We computed the band gaps of 8 crystals of space group Immm with r2SCAN in GPAW. The values are listed below. Unlike the other columns, the mean atomic mass does not come from the calculations but simply from the formula.

| crystal | band gap (eV) | mean atomic mass (u) |
|---|---|---|
| AlCu2Ag2 | 0.0 | 73.96 |
| HfTi2CN2 | 0.0 | 52.37 |
| CuAgAu2Sn2 | 0.0 | 133.80 |
| Sc3RuC4 | 0.0 | 35.50 |
| Pb3TeSe2 | 0.6 | 151.19 |
| CdPb2S3 | 0.9 | 103.83 |
| Hf2GeSnO8 | 2.7 | 56.36 |
| ZrSi3O8 | 3.8 | 25.29 |

For these crystals, the mean atomic mass and the band gap appear to vary independently of each other.